### Table of mean nearest-neighbour distance, Poisson's ratio and Young's modulus for crystals of space group R3m that contain sulfur

The table below lists the mean nearest-neighbour distance, Poisson's ratio and Young's modulus of 11 crystals of space group R3m that contain sulfur, all calculated with rVV10 in the unnamed plane-wave code.

| crystal | mean nearest-neighbour distance (Å) | Poisson's ratio | Young's modulus (GPa) |
|---|---|---|---|
| InBiS3 | 2.7094 | 0.35 | 35.4 |
| ReTeS | 2.5361 | 0.34 | 44.4 |
| ReSeS | 2.4691 | 0.33 | 47.2 |
| CSO | 1.3042 | 0.29 | 11.3 |
| In2SeS | 2.6346 | 0.29 | 38.6 |
| GeBi2Te2S2 | 2.8939 | 0.27 | 45.7 |
| Ge4SeS3 | 2.5755 | 0.26 | 56.7 |
| Ge4Se3S | 2.6108 | 0.26 | 55.6 |
| GeSb2S4 | 2.6893 | 0.26 | 58.1 |
| GaS | 2.3714 | 0.25 | 52.5 |
| GeS | 2.5703 | 0.25 | 61.0 |

For this set of crystals there is no obvious connection between the mean nearest-neighbour distance and the Poisson's ratio.